Crystals of space group Cm: minimum direct gaps

Below, the table shows the minimum direct gaps of 11 crystals of space group Cm, as we calculate them with MS2 in VASP 6.6.1. The calculations use crystal structures that we relax beforehand with r2SCAN. We do not calculate the mean atomic mass. We take it from the formula of each crystal.

| crystal | mean atomic mass (u) | minimum direct gap (eV) |
|---|---|---|
| MgZnS2 | 38 | 3.332 |
| Al4AsP3 | 34 | 2.064 |
| Zn2SeS | 60 | 2.022 |
| AlGa2As2P | 58 | 1.831 |
| Al4InSb5 | 83 | 1.534 |
| Zn2Cd3Se2S3 | 72 | 1.382 |
| Sc2Ge2Te4S | 86 | 1.202 |
| Zn5HgTe6 | 108 | 1.038 |
| ZnCd6Te6Se | 113 | 0.910 |
| Tl3AsSe2S | 125 | 0.828 |
| Ge2Bi2Te4S | 123 | 0.592 |

MgZnS2 has the largest minimum direct gap in the table (3.332 eV), and Ge2Bi2Te4S has the smallest minimum direct gap (0.592 eV). The minimum direct gap and the mean atomic mass mostly move in opposite directions: a larger minimum direct gap usually comes with a lower mean atomic mass. The trend breaks for MgZnS2 and Al4AsP3. Although the minimum direct gap of MgZnS2 is larger (3.332 eV, compared with 2.064 eV for Al4AsP3), the mean atomic mass of MgZnS2 is higher (38 u, compared with 34 u). The mean minimum direct gap is 0.935 eV for the 4 crystals that contain tellurium, compared with 1.856 eV for the rest of the table.